Calculations with r2SCAN in VASP gave the net spin moments per atom for 18 crystals that contain manganese, which are tabulated below. All calculations used structures previously relaxed with PBE. The mean atomic mass in the table was obtained directly from the formula and not from the calculations.

| crystal | structure | mean atomic mass (u) | net moment per atom (μB) |
|---|---|---|---|
| MnFe2Ni8Pd | P4mm | 62 | 1.34 |
| Cs2MnAuCl6 | P-3m1 | 73 | 0.40 |
| Mn6GaInC2 | P4/mmm | 54 | 1.75 |
| MnAl2Ni | P4/mmm | 42 | 0.68 |
| MnSn2 | I4/mcm | 97 | 0.90 |
| MnAs | NiAs type | 65 | 1.70 |
| Mn3O2F4 | Pmn2_1 | 30 | 1.44 |
| Ca2NbMnO6 | P4/mmm | 32 | 0.38 |
| ZrMnCrOs | I-4m2 | 97 | 0.67 |
| Y2MnNiO6 | P-6m2 | 39 | 0.42 |
| Mn9AgIr2N3 | P-3m1 | 69 | 2.14 |
| MnFe4Co3 | Cmm2 | 57 | 2.43 |
| MnCdTe2 | R3m | 106 | 1.25 |
| BaMn2As2 | I4/mmm | 79 | 1.35 |
| BaCaMn2O6 | P-6m2 | 38 | 0.60 |
| MnFeCo2 | Immm | 57 | 2.42 |
| MnFeCoNi | Pmmn | 57 | 2.19 |
| MnO2 | Pnma | 29 | 0.00 |

- Of the crystals listed, MnFe4Co3 had the largest net spin moment per atom (2.43 μB) and MnO2 the smallest (0.00 μB).
- No clear relation between the net spin moment per atom and the mean atomic mass was found in this table.
- For the 3 crystals that contain cobalt, the mean net spin moment per atom came to 2.35 μB. For the remaining crystals it came to 1.00 μB.